# Table of volume per atom and density for crystals of two elements

Calculations with r2SCAN+SOC in the unnamed plane-wave code gave volume per atom and density for 16 crystals of two elements, as tabulated below.

| crystal | volume per atom (Å³) | density (g/cm³) |
|---|---|---|
| AlNi (CsCl type) | 11.738 | 6.06 |
| Ti3Mo2 (R-3m) | 16.199 | 6.88 |
| AuHg3 (Pm-3n) | 21.545 | 15.39 |
| ThIr (Cmcm) | 23.352 | 15.08 |
| ZnTe (zinc blende) | 28.585 | 5.61 |
| AgC6 (P6/mmm) | 13.914 | 3.07 |
| Ta2V (I4/mmm) | 16.469 | 13.88 |
| TaV (CsCl type) | 15.668 | 12.29 |
| SiGe (zinc blende) | 21.314 | 3.92 |
| Si3P4 (P6_3/m) | 21.495 | 2.30 |
| Cr3Rh (Pm-3n) | 12.112 | 8.87 |
| BiO2 (C2/c) | 14.339 | 9.30 |
| Th3Ge2 (P4/mbm) | 26.608 | 10.50 |
| Al2Ru (Fddd) | 13.744 | 6.24 |
| AlSn (P6_3/mmc) | 28.752 | 4.21 |
| MoN (P6_3/mmc) | 9.988 | 9.14 |

Values of density range from 2.30 g/cm³ for Si3P4 to 15.39 g/cm³ for AuHg3. No clear link between volume per atom and density appears in these data.

Density equals mean atomic mass over volume per atom. For mass in u and volume in Å³, the factor 1.6605 converts the ratio to g/cm³. Ti3Mo2 (volume per atom 16.199 Å³, density 6.88 g/cm³) and Ta2V (volume per atom 16.469 Å³, density 13.88 g/cm³) match closely in volume per atom but not in density.